**Data brief: outward shift of the neighbours, maximum shift of a host atom and defect formation energy of germanium vacancies in crystals that contain germanium**

Each row is one of 11 germanium vacancies in crystals that contain germanium. The columns give outward shift of the neighbours, maximum shift of a host atom and defect formation energy. Every value was calculated with PBEsol, using GPAW 26.7.0.

```
crystal      crystal structure                                                           defect  mean outward shift of neighbours (Å)  max. shift of a host atom (Å)  defect formation energy (eV)
Ge3C                     P-6m2                       Ge vacancy (site 3 of 3), cell of 31 atoms                                -0.519                           0.63                         -0.56
W2MoSi3Ge3                  Cm  Ge vacancy (next to 2 Ge, 2 Mo, 3 Si and 3 W), cell of 26 atoms                                -0.051                           0.22                          2.08
SiGe7                     Cmm2                       Ge vacancy (site 4 of 5), cell of 31 atoms                                -0.348                           0.44                          2.25
Ti3Co3SiGe2                P-6             Ge vacancy (next to 6 Co and 3 Ti), cell of 26 atoms                                -0.216                           0.52                          2.80
SiGe5                    I-4m2                       Ge vacancy (site 3 of 3), cell of 29 atoms                                -0.442                           0.55                          2.86
Si5Ge3                      Cm                       Ge vacancy (site 1 of 3), cell of 31 atoms                                -0.633                           2.29                          3.01
SiGe                      Imm2             Ge vacancy (next to 2 Ge and 2 Si), cell of 29 atoms                                -0.347                           0.51                          3.21
Si7Ge5                      R3                       Ge vacancy (site 2 of 5), cell of 23 atoms                                -0.400                           0.43                          3.23
Si7Ge                       Pm                       Ge vacancy (site 2 of 2), cell of 31 atoms                                -0.278                           0.36                          3.35
Si3Ge                    P-4m2                                     Ge vacancy, cell of 63 atoms                                -0.385                           0.46                          3.46
SiGeO4                    Cmmm                                     Ge vacancy, cell of 23 atoms                                 0.067                           0.13                         11.07
```

For maximum shift of a host atom, the Ge vacancy in Si5Ge3 leads with 2.29 Å. The Ge vacancy in SiGeO4 comes last with 0.13 Å. The outward shift of the neighbours and the maximum shift of a host atom tend to move in opposite directions. Crystals with a larger outward shift of the neighbours mostly have a smaller maximum shift of a host atom. The Ge vacancy in Ti3Co3SiGe2 and the Ge vacancy in Si7Ge5 form an exception. The Ge vacancy in Ti3Co3SiGe2 has a larger outward shift of the neighbours (-0.216 Å against -0.400 Å). Its maximum shift of a host atom is larger all the same (0.52 Å against 0.43 Å).